Density of states near the Fermi level, volume per atom and formation energy computed for a set of crystals that contain barium

This table holds the density of states near the Fermi level, volume per atom and formation energy for 10 crystals that contain barium. None of it is measured: the numbers were computed with PBEsol, using VASP. We list the mean atomic mass for reference only, since it comes from the formula and not from the calculations.

<table>
<tr><th>crystal</th><th>structure</th><th>DOS within 0.2 eV of the Fermi level (states/eV per atom)</th><th>volume per atom (Å³)</th><th>mean atomic mass (u)</th><th>formation energy (eV/atom)</th></tr>
<tr><td>BaNi2SbAs</td><td>I4mm</td><td>0.700</td><td>20.9</td><td>90.28</td><td>-0.594</td></tr>
<tr><td>BaHfZn2</td><td>P4/mmm</td><td>0.635</td><td>22.6</td><td>111.65</td><td>-0.064</td></tr>
<tr><td>BaZn2As2</td><td>I4/mmm</td><td>0.057</td><td>22.2</td><td>83.59</td><td>-0.661</td></tr>
<tr><td>Ba2AlPd2</td><td>Fdd2</td><td>0.683</td><td>26.0</td><td>102.90</td><td>-0.570</td></tr>
<tr><td>BaSrTiNbO6</td><td>Pmmm</td><td>0.212</td><td>12.7</td><td>46.17</td><td>-3.146</td></tr>
<tr><td>BaRu2As2</td><td>I4/mmm</td><td>0.342</td><td>20.7</td><td>97.86</td><td>-0.695</td></tr>
<tr><td>BaIn2AgRh</td><td>I4mm</td><td>0.605</td><td>24.5</td><td>115.55</td><td>-0.301</td></tr>
<tr><td>BaZnSi</td><td>P6_3/mmc</td><td>0.341</td><td>25.9</td><td>76.93</td><td>-0.402</td></tr>
<tr><td>Ba2TaAsO6</td><td>P4/mmm</td><td>0.054</td><td>13.9</td><td>62.65</td><td>-2.599</td></tr>
<tr><td>BaCo2AsP</td><td>I4mm</td><td>0.871</td><td>18.1</td><td>72.22</td><td>-0.770</td></tr>
</table>

The formation energy ranges from -3.146 eV/atom for BaSrTiNbO6 up to -0.064 eV/atom for BaHfZn2. Where the formation energy is higher, the volume per atom is usually larger too. For BaHfZn2 and Ba2AlPd2 the rule breaks down. The formation energy is -0.064 eV/atom for BaHfZn2 and -0.570 eV/atom for Ba2AlPd2, while the volume per atom is 22.6 Å³ for BaHfZn2 and 26.0 Å³ for Ba2AlPd2, so the volume per atom of BaHfZn2 is smaller.